The table lists the densities of states near the Fermi level of 11 crystals that contain rhodium, calculated with r2SCAN in VASP 6.6.1. The structures used in these calculations had previously been relaxed with PBEsol. The mean atomic mass is not a calculated result but follows directly from the chemical formula.

```
crystal            mean atomic mass (u)  DOS within 0.2 eV of the Fermi level (states/eV per atom)
Al4Rh (I4/m)                         42                                                      0.321
Al2CoRh (P4/mmm)                     54                                                      0.260
Al3NiRhRu (P4mm)                     57                                                      0.261
Al4CoRh2Ru (P4mm)                    59                                                      0.265
Al3CoRh4 (P3m1)                      69                                                      0.545
CrFeRh4Ge2 (R-3m)                    83                                                      0.697
Cu6RhIr (P-6m2)                      85                                                      0.821
NbAg2Rh (P4/mmm)                    103                                                      0.901
Co2RhIr (R-3m)                      103                                                      1.086
Ag2RhRu (P4/mmm)                    105                                                      1.509
RhPb2 (I4/mcm)                      172                                                      0.474
```

Crystals with a higher density of states near the Fermi level tend to have a higher mean atomic mass, although not without exception. An exception is Cu6RhIr: its density of states near the Fermi level is higher than that of RhPb2 (0.821 states/eV per atom against 0.474 states/eV per atom), yet its mean atomic mass is lower (85 u against 172 u). Averaged over the 5 crystals that contain aluminium, the density of states near the Fermi level is 0.330 states/eV per atom, while the other crystals give a mean of 0.915 states/eV per atom.